**Calculated effective hole masses of crystals of space group P4/mmm**

We start with 13 crystals of space group P4/mmm. Their effective hole masses were calculated with mBJ in VASP, and the table shows the results. Keep in mind that a different method, r2SCAN, was used to relax the crystal structures before these calculations were done. The mean atomic mass in the table is not a calculated result. It follows directly from the chemical formula.

```
crystal     mean atomic mass (u)  hole mass (mₑ)
Tl2SnPbF6                     85           0.342
BaHf2PbO6                     80           0.682
HfTiPb2O6                     74           0.547
TiSnPb2O6                     68           0.632
Rb2SnPbF6                     61           0.366
Sr3Zr2PbO9                    53           0.626
Ba3Ti2SnO9                    51           1.520
BaSr2Zr3O9                    49           1.742
SrTi2PbO6                     49           0.586
BaHfAl2O6                     47           2.453
LaAl2SbO6                     41           0.917
CsLiZnF4                      40           2.268
Ca2TiSnO6                     34           1.422
```

If you sort the table by effective hole mass, you will find that a larger effective hole mass generally means a lower mean atomic mass. BaHf2PbO6 and Rb2SnPbF6 are an example that does not fit. Although the effective hole mass of BaHf2PbO6 is larger (0.682 mₑ, versus 0.366 mₑ for Rb2SnPbF6), its mean atomic mass is higher (80 u, versus 61 u). We see a further exception when BaHfAl2O6 is compared with Ca2TiSnO6. Here BaHfAl2O6 has the larger effective hole mass, 2.453 mₑ against 1.422 mₑ for Ca2TiSnO6. Its mean atomic mass, however, is higher: 47 u for BaHfAl2O6 and 34 u for Ca2TiSnO6. Averaged over the 7 crystals that contain lead, the effective hole mass is 0.540 mₑ. For the remaining crystals the average is 1.720 mₑ.